Calculated band gap, electron affinity and ionisation energy for films that contain sulfur

Below are 12 films that contain sulfur, each with its band gap, electron affinity and ionisation energy as calculated with PBEsol in GPAW. The crystal structures were relaxed beforehand with PBE, a different method from the one used here.

\begin{tabular}{lrrrrr}
\hline
crystal & crystal structure & film & band gap (eV) & electron affinity (eV) & ionisation energy (eV) \\
\hline
MgS(001) & rock salt & 15.7 Å & 2.734 & 2.795 & 5.53 \\
Be2Cd2TeS3(11-20) & P3m1 & 3.9 Å & 2.866 & 3.065 & 5.93 \\
BaAg2S2(11-20) & P-3m1 & 8.8 Å & 0.989 & 3.131 & 4.12 \\
Zn3Be3Se2S4(010) & Cm & 11.2 Å & 2.879 & 3.308 & 6.19 \\
Mg2SeS(11-20) & P3m1 & 10.4 Å & 2.941 & 3.371 & 6.31 \\
ZnS(11-20) & wurtzite & 5.8 Å & 2.669 & 3.614 & 6.28 \\
Cd3TeSeS(010) & Imm2 & 11.1 Å & 0.985 & 4.452 & 5.44 \\
SiS2(110) & I-42d & 6.0 Å & 2.229 & 4.516 & 6.74 \\
CdHgS2(11-20) & R3m & 10.5 Å & 0.937 & 4.853 & 5.79 \\
Cd2SeS(11-20) & R-3m & 7.9 Å & 0.209 & 5.058 & 5.27 \\
In2S3(0001) & R-3c & 8.9 Å & 1.704 & 5.143 & 6.85 \\
PtS(101) & P4\_2/mmc & 9.2 Å & 0.202 & 5.276 & 5.48 \\
\hline
\end{tabular}

The electron affinity ranges from 2.795 eV for MgS(001) up to 5.276 eV for PtS(101). Crystals with a larger band gap mostly have a smaller electron affinity.

Mg2SeS(11-20) and MgS(001) go against this. Mg2SeS(11-20) has the larger band gap, 2.941 eV to 2.734 eV, while its electron affinity of 3.371 eV is larger than the 2.795 eV of MgS(001). ZnS(11-20) and BaAg2S2(11-20) also break the tendency. ZnS(11-20) has the larger band gap of the two, 2.669 eV against 0.989 eV, while its electron affinity of 3.614 eV is larger than the 3.131 eV of BaAg2S2(11-20). Same band gap within a small margin, 0.989 eV for BaAg2S2(11-20) and 0.985 eV for Cd3TeSeS(010), but a clear gap in electron affinity: 3.131 eV and 4.452 eV.